Computed minimum direct gap, effective hole mass and effective electron mass for crystals that contain arsenic

Using TASK in VASP, we calculated the minimum direct gap, effective hole mass and effective electron mass of 11 crystals that contain arsenic, and the results are listed below. For the record, r2SCAN was used to relax the crystal structures before these values were calculated. For mean atomic mass, the formula is all that is needed, so this column is not a calculated property.

| crystal | structure | mean atomic mass (u) | minimum direct gap (eV) | hole mass (mₑ) | electron mass (mₑ) |
|---|---|---|---|---|---|
| Al7As3P4 | R3m | 38.40 | 3.1 | 0.5 | 0.33 |
| Al3BAsP3 | Pmm2 | 32.45 | 1.5 | 0.3 | 0.39 |
| Al2InAsP2 | Cm | 50.94 | 2.6 | 0.3 | 0.33 |
| AlIn2AsP2 | P3m1 | 65.58 | 2.2 | 0.3 | 0.14 |
| Al2GaSbAs2 | P3m1 | 65.88 | 0.8 | 0.2 | 0.10 |
| AlGaSbAs | P3m1 | 73.35 | 0.4 | 0.2 | 0.10 |
| GaB2SbAs2 | P3m1 | 60.49 | 0.7 | 0.2 | 0.15 |
| ZnSiSbAs | I2_12_12_1 | 72.54 | 1.2 | 0.2 | 0.14 |
| GaIn2As2P | I-4m2 | 80.03 | 1.1 | 0.2 | 0.07 |
| AlGa3Sb2As2 | Cmm2 | 78.69 | 1.0 | 0.1 | 0.15 |
| GaIn2SbAs2 | I-4m2 | 95.16 | 0.3 | 0.1 | 0.03 |

Crystals with a higher mean atomic mass tend to have a smaller effective electron mass, though there are exceptions. Counterexample: AlGa3Sb2As2, mean atomic mass 78.69 u, effective electron mass 0.15 mₑ, against Al2GaSbAs2, mean atomic mass 65.88 u, effective electron mass 0.10 mₑ. The mean atomic mass is higher for AlGa3Sb2As2, the effective electron mass larger.

The 6 crystals that contain gallium have a mean effective electron mass of 0.10 mₑ. The rest average 0.27 mₑ. For effective electron mass, the extremes are Al3BAsP3 (0.39 mₑ), with the largest value, and GaIn2SbAs2 (0.03 mₑ), with the smallest value.